# Calculated defect formation energy and maximum atomic spin moment of gallium vacancies in crystals that contain nitrogen

The table lists the defect formation energy and maximum atomic spin moment of 8 gallium vacancies in crystals that contain nitrogen, calculated with PBEsol in Quantum ESPRESSO 7.5.

| crystal | crystal structure | defect | defect formation energy (eV) | max. spin moment of an atom (μB) |
|---|---|---|---|---|
| ScGaN2 | R-3m | Ga vacancy, cell of 27 atoms | 5.6 | 0.106 |
| GaAlN2 | P-4m2 | Ga vacancy, cell of 31 atoms | 7.6 | 0.442 |
| AlGaIn2N4 | I-4 | Ga vacancy, cell of 31 atoms | 7.7 | 0.460 |
| Al2GaInN4 | Pmm2 | Ga vacancy, cell of 31 atoms | 7.4 | 0.461 |
| AlGa5N6 | Cm | Ga vacancy (site 4 of 5), cell of 35 atoms | 7.6 | 0.463 |
| Al2Ga2InN5 | Cm | Ga vacancy (site 2 of 2), cell of 29 atoms | 7.4 | 0.482 |
| GaInN2 | P3m1 | Ga vacancy (site 2 of 2), +2.4% biaxial strain in the (0001) plane, cell of 31 atoms | 6.8 | 0.488 |
| AlGa2N3 | Cm | Ga vacancy (site 1 of 4), cell of 23 atoms | 7.5 | 0.509 |

In this set, the maximum atomic spin moment does not follow the defect formation energy in any clear way.

The defects are neutral. For their energies, atoms are taken from or given to the pure elements.